# Elastic constant C11, longitudinal speed of sound and density computed for crystals that contain iron

The table lists the elastic constant C11, longitudinal speed of sound and density of 12 crystals that contain iron, as calculated with EAM in LAMMPS 22 Jul 2025.

| crystal | structure | C11 (GPa) | longitudinal speed of sound (km/s) | density (g/cm³) |
|---|---|---|---|---|
| FePt | P4/mmm | 318.3 | 4.24 | 16.2 |
| FeMo7 | Im-3m | 395.2 | 6.25 | 9.9 |
| FeAuPd6 | P4/mmm | 228.6 | 4.48 | 12.6 |
| FeCoPt2 | R-3m | 329.2 | 4.24 | 16.4 |
| FeNi6Pt | P4/mmm | 241.6 | 5.01 | 11.2 |
| TaFe2 | cubic Laves | 338.1 | 5.29 | 12.4 |
| Fe3Co2Ni | P4/mmm | 191.3 | 5.42 | 8.3 |
| FeCoNi2 | P4/mmm | 197.3 | 5.33 | 8.6 |
| AlFeCo2 | Heusler | 220.1 | 6.16 | 6.9 |
| Fe2CoNi | R3m | 250.1 | 4.88 | 8.4 |
| FeNi2Pd | P4/mmm | 182.2 | 4.77 | 9.5 |
| FeAuPt2 | P4/mmm | 299.1 | 4.23 | 18.6 |

Among the crystals listed, the longitudinal speed of sound is highest for FeMo7 at 6.25 km/s and lowest for FeAuPt2 at 4.23 km/s. A tendency is seen for the density to be lower in crystals whose longitudinal speed of sound is higher. This does not hold for FeMo7 and Fe2CoNi. The longitudinal speed of sound of FeMo7 is higher, 6.25 km/s against 4.88 km/s, while its density is higher, 9.9 g/cm³ against 8.4 g/cm³. The mean longitudinal speed of sound is 4.43 km/s for the 4 crystals that contain platinum and 5.32 km/s for all others in the table.